Calculated density and volume per atom of crystals of space group P2/m

The density and volume per atom given here for 15 crystals of space group P2/m come from SevenNet-l3i5 calculations in SevenNet 0.13.0. The mean atomic mass is not calculated but follows from the formula. Not all of these crystals need be makeable. Calculations of this kind do not decide that, and some exist only on paper.

| crystal | density (g/cm³) | volume per atom (Å³) | mean atomic mass (u) |
|---|---|---|---|
| Hf2CN | 13.1 | 12.149 | 95.7 |
| InAu2PdSn4 | 9.3 | 24.459 | 136.3 |
| Ni2CuAuSn4 | 9.1 | 19.352 | 106.6 |
| CoNi2Cu | 8.9 | 11.129 | 60.0 |
| Ag4OF | 8.5 | 15.276 | 77.7 |
| HfTi2N3 | 8.4 | 10.378 | 52.7 |
| ZrVMo2 | 8.3 | 16.660 | 83.5 |
| Hf3SiO8 | 8.3 | 11.520 | 57.6 |
| HfSn3O8 | 7.2 | 12.661 | 55.2 |
| HfZn4SnO8 | 6.7 | 12.105 | 49.1 |
| SiSn3O8 | 6.2 | 11.371 | 42.7 |
| ZnReS4 | 6.2 | 17.040 | 63.3 |
| MgZnSi2N4 | 4.8 | 8.754 | 25.2 |
| Ti3NbO8 | 4.5 | 11.104 | 30.4 |
| AlCdS2Cl | 3.3 | 23.806 | 47.8 |

Crystals with a larger volume per atom mostly have a higher mean atomic mass. AlCdS2Cl and Hf2CN run against the tendency. AlCdS2Cl has the larger volume per atom, 23.806 Å³ against 12.149 Å³, yet the lower mean atomic mass, 47.8 u against 95.7 u. The volume per atom averages 10.427 Å³ among the 3 crystals that contain nitrogen and 15.540 Å³ among the others.